# Mean nearest-neighbour distance, minimum direct gap and density for a set of crystals of three elements

Calculations with M06-SX in VASP 6.6.1 gave the mean nearest-neighbour distance, minimum direct gap and density of 7 crystals of three elements, which are listed here. The column of mean atomic mass follows from composition alone.

| crystal | mean nearest-neighbour distance (Å) | minimum direct gap (eV) | density (g/cm³) | mean atomic mass (u) |
|---|---|---|---|---|
| ScAlN2 (P4/nmm) | 1.998 | 1.604 | 4.159 | 24.99 |
| CaTiF6 (Fm-3m) | 1.920 | 7.904 | 2.365 | 25.24 |
| ScGaN2 (P4/nmm) | 2.041 | 1.781 | 5.626 | 35.67 |
| CaHfF6 (Fm-3m) | 2.028 | 10.317 | 3.554 | 41.57 |
| ScInN2 (P4/nmm) | 2.251 | 1.986 | 6.497 | 46.95 |
| Zn3Se2S (P3m1) | 2.391 | 2.678 | 4.944 | 64.36 |
| Cd3Se2S (P3m1) | 2.594 | 1.629 | 5.308 | 87.87 |

Crystals with a larger mean nearest-neighbour distance tend to have a higher density. The tendency does not hold for Zn3Se2S and ScGaN2. The mean nearest-neighbour distance of Zn3Se2S is larger, 2.391 Å against 2.041 Å, but its density, 4.944 g/cm³, is lower than that of ScGaN2, 5.626 g/cm³. One more deviation occurs between Cd3Se2S and ScInN2. Despite the larger mean nearest-neighbour distance of Cd3Se2S (2.594 Å, compared with 2.251 Å for ScInN2), its density is lower: 5.308 g/cm³ against 6.497 g/cm³. Of the crystals listed, ScInN2 has the highest density (6.497 g/cm³) and CaTiF6 the lowest density (2.365 g/cm³). Down one group of the periodic table, the series ScAlN2 4.159 g/cm³, ScGaN2 5.626 g/cm³, ScInN2 6.497 g/cm³ shows a density that rises step by step.